## Overview of Sommerfeld coefficient, maximum instantaneous d-shell moment and quasiparticle mass enhancement for crystals of space group P-4m2

Below are 9 crystals of space group P-4m2 with their Sommerfeld coefficient, maximum instantaneous d-shell moment and quasiparticle mass enhancement, as calculated in w2dynamics with PBEsol+DMFT. These calculations start from structures that had already been relaxed with r2SCAN. The calculations assume a paramagnet at 600 K.

| crystal | Sommerfeld coefficient γ (mJ/(K²·mol of atoms)) | max. instantaneous moment of a d shell (μB) | mass enhancement |
|---|---|---|---|
| TiV3Co8 | 8.29 | 2.077 | 1.616 |
| TiV3Mo8 | 5.20 | 2.145 | 1.420 |
| TiV3W8 | 3.80 | 2.071 | 1.354 |
| NbPt2Mo5 | 3.48 | 1.784 | 1.132 |
| TiV3Cr8 | 2.78 | 1.956 | 1.270 |
| Pt2WMo5 | 2.73 | 1.776 | 1.105 |
| Ti2CuSb3 | 2.53 | 1.665 | 1.205 |
| AlCo2SiGe2 | 1.44 | 1.305 | 1.183 |
| TiAl2W5 | 1.22 | 1.598 | 1.035 |

The largest maximum instantaneous d-shell moment in the table belongs to TiV3Mo8 (2.145 μB), the smallest maximum instantaneous d-shell moment to AlCo2SiGe2 (1.305 μB). On the whole, the maximum instantaneous d-shell moment and the Sommerfeld coefficient go up together: a larger maximum instantaneous d-shell moment tends to come with a larger Sommerfeld coefficient. TiV3Mo8 and TiV3Co8 go the other way. Although the maximum instantaneous d-shell moment of TiV3Mo8 (2.145 μB) is larger than that of TiV3Co8 (2.077 μB), the Sommerfeld coefficient of TiV3Mo8 (5.20 mJ/(K²·mol of atoms)) is smaller than that of TiV3Co8 (8.29 mJ/(K²·mol of atoms)). For TiV3Co8 and TiV3W8 the maximum instantaneous d-shell moment is nearly the same (2.077 μB vs. 2.071 μB), but the Sommerfeld coefficient differs noticeably (8.29 mJ/(K²·mol of atoms) vs. 3.80 mJ/(K²·mol of atoms)).